**Table of formation energy, longitudinal speed of sound and shear modulus for crystals that contain hafnium**

In the table, 9 crystals that contain hafnium are given with their formation energy, longitudinal speed of sound and shear modulus, which were obtained from SevenNet-0 calculations in SevenNet.

```
crystal       structure  formation energy (eV/atom)  longitudinal speed of sound (km/s)  shear modulus (GPa)
Na5Li3HfO6           R3                      -1.943                               5.456                   35
HfCo2Si4Ge           Pm                      -0.354                               5.040                   35
HfTaO4            P-4m2                      -2.954                               4.850                   54
ZrHfSiGeO8        I-4m2                      -2.867                               7.270                   86
ZrHf2NbO8           R3m                      -3.157                               6.556                   97
Hf4TiCN4            R3m                      -1.642                               5.809                  108
HfTi2N3            Immm                      -1.800                               7.206                  117
HfTi2N3          I4/mmm                      -1.799                               7.344                  123
Hf2Ti2NbC2N3       Imm2                      -1.390                               7.000                  130
```

When the shear modulus and the formation energy are compared across the table, no consistent relation is found. Of all crystals in the table, ZrHf2NbO8 has the lowest formation energy (-3.157 eV/atom) and HfCo2Si4Ge the highest (-0.354 eV/atom).